### Summary of computed bulk modulus, longitudinal speed of sound and mean nearest-neighbour distance for crystals that contain aluminium

For 20 crystals that contain aluminium, the bulk modulus, longitudinal speed of sound and mean nearest-neighbour distance were calculated with PET-MAD-S 1.6 using UPET. The results are given in the table below.

```
crystal                bulk modulus (GPa)  longitudinal speed of sound (km/s)  mean nearest-neighbour distance (Å)
Al2Te3 (R-3c)                       60.29                               4.089                                 2.78
TiAl2W (P4/mmm)                    147.14                               5.598                                 2.77
Ti4AlSi3 (I4/mmm)                  127.29                               6.466                                 2.74
AlGa2InSb4 (Ima2)                   46.55                               3.903                                 2.69
TiAl2Pt (P3m1)                     126.32                               5.031                                 2.68
GaAlSb2 (P3m1)                      50.56                               4.306                                 2.67
AlGa2Sb3 (I-4m2)                    49.56                               4.130                                 2.66
Al4Rh3Ru (Im-3m)                   184.67                               6.461                                 2.58
Al3GaSb3As (Cm)                     53.86                               4.604                                 2.57
Al2In2Sb2AsP (Pm)                   54.92                               4.397                                 2.56
Al4InSb2As3 (Cm)                    57.35                               4.787                                 2.52
AlCuRu (half-Heusler)              153.14                               4.755                                 2.44
Y5Al2N7 (R-3m)                     170.61                               7.378                                 2.33
Mg6Al3BS12 (Pm)                     50.76                               6.029                                 2.23
Al2BSbP2 (P3m1)                     83.65                               6.661                                 2.22
Al2GaAs2N (P3m1)                    89.87                               5.805                                 2.20
AlGa2As2N (P3m1)                    90.22                               5.450                                 2.20
YAl2GaN4 (P-42m)                   171.95                               7.705                                 1.97
Al2Ga3InN6 (P31m)                  186.22                               7.727                                 1.93
Al2InF9 (P-3m1)                    117.94                               7.477                                 1.82
```

On the whole, the longitudinal speed of sound and the bulk modulus rose together: crystals whose longitudinal speed of sound was higher mostly also had a higher bulk modulus. For Al2BSbP2 and AlCuRu, the relation was reversed: Al2BSbP2 had the higher longitudinal speed of sound (6.661 km/s, compared with 4.755 km/s), yet its bulk modulus (83.65 GPa) was lower than that of AlCuRu (153.14 GPa). The highest longitudinal speed of sound in the set belonged to Al2Ga3InN6, at 7.727 km/s, while AlGa2InSb4 had the lowest longitudinal speed of sound, at 3.903 km/s. For the 5 crystals that contain nitrogen, the longitudinal speed of sound averaged 6.813 km/s. The other crystals averaged 5.246 km/s.